Crystals of space group P3m1: elastic constant C33, volume per atom and minimum optical phonon frequency

The data set contains 13 crystals of space group P3m1. For each, the elastic constant C33, volume per atom and minimum optical phonon frequency were calculated with SevenNet-0, using SevenNet.

```
crystal,C33 (GPa),volume per atom (Å³),min. optical phonon at Γ (cm⁻¹)
AlInB2N4,504,9.4,87.2
ZrVCN,599,11.1,98.5
CrFe8W3,365,12.0,80.0
Co3Cu4Pt,261,12.2,28.9
AlGa3In2N6,301,12.9,56.1
GaInCuAgO4,345,13.4,32.5
Ce2YScO6,121,14.1,59.3
AlCoAu,247,14.4,84.1
Al2CuIr,214,14.4,87.6
Nb2Cu3Ag,212,15.5,43.7
CoNiRuGe6,154,16.1,36.6
Al2Ga3InP6,120,21.7,40.1
SiGe11,91,23.4,27.2
```

ZrVCN shows the highest elastic constant C33 in the set, 599 GPa, while SiGe11 shows the lowest, 91 GPa. Across the table, the volume per atom mostly falls as the elastic constant C33 rises, though not in every case. One case that departs from this is GaInCuAgO4, whose elastic constant C33 of 345 GPa exceeds the 261 GPa of Co3Cu4Pt, while its volume per atom of 13.4 Å³ is larger than the 12.2 Å³ of Co3Cu4Pt. A further exception concerns Nb2Cu3Ag and Ce2YScO6. Nb2Cu3Ag has the higher elastic constant C33 (212 GPa against 121 GPa), yet its volume per atom is larger (15.5 Å³ against 14.1 Å³). Separating the 3 crystals that contain nitrogen from the others gives mean values of the elastic constant C33 of 468 GPa and 213 GPa, respectively. A similar elastic constant C33 does not imply a similar volume per atom: Ce2YScO6 (121 GPa, 14.1 Å³) and Al2Ga3InP6 (120 GPa, 21.7 Å³) are an example.